**Computed formation energy and density for crystals of space group P6_3/mmc**

The formation energy and density of the 11 crystals of space group P6_3/mmc in the following table are calculated values, obtained with MACE-MPA-0 as implemented in MACE.

```
crystal     formation energy (eV/atom)  density (g/cm³)
Ru2P3                           -0.173            6.704
Ba3CaNb2O9                      -3.031            5.347
TlGeN2                           0.871            7.432
GaInTe3                         -0.143            5.759
ZrOs2                           -0.386           15.350
Mg3Cd                           -0.072            3.513
LaC6                            -0.130            4.627
Zr4AlN3                         -1.390            6.258
VRu3                            -0.133           10.601
Zr2Al                           -0.359            5.679
LiAlO2                          -2.619            2.721
```

- At one end of the range stands ZrOs2, whose density of 15.350 g/cm³ is the highest in the table, and at the other end LiAlO2, with 2.721 g/cm³.
- Across these entries, the density does not follow the formation energy in any recognizable way.
- The 3 crystals that contain zirconium have a mean density of 9.096 g/cm³, while the remaining ones average 5.838 g/cm³.